This table gathers calculated values of bulk modulus and volume per atom for 8 crystals that contain cobalt. The calculations used MACE-MPA-0 and were run in MACE.

| crystal | structure | bulk modulus (GPa) | volume per atom (Å³) |
|---|---|---|---|
| TaCo8NiW2 | Pmm2 | 251.67 | 11.846 |
| TaCo6W | P-6m2 | 244.33 | 11.919 |
| Fe2Co2Ni7Cu | P-4m2 | 193.84 | 11.193 |
| HfTa2NbGa2Co6 | P3m1 | 177.07 | 13.458 |
| CoRuSiGe | Pmn2_1 | 164.42 | 13.607 |
| FeCoW2O8 | P2 | 135.03 | 11.870 |
| Al8CoCuRh2 | Cmmm | 125.19 | 16.233 |
| Mg4CoNi | C222 | 60.58 | 17.305 |

The volume per atom and the bulk modulus broadly move in opposite directions: where the volume per atom is larger, the bulk modulus is mostly lower. An exception appears for HfTa2NbGa2Co6 and FeCoW2O8, where HfTa2NbGa2Co6 has the larger volume per atom (13.458 Å³ against 11.870 Å³) but a higher bulk modulus (177.07 GPa against 135.03 GPa).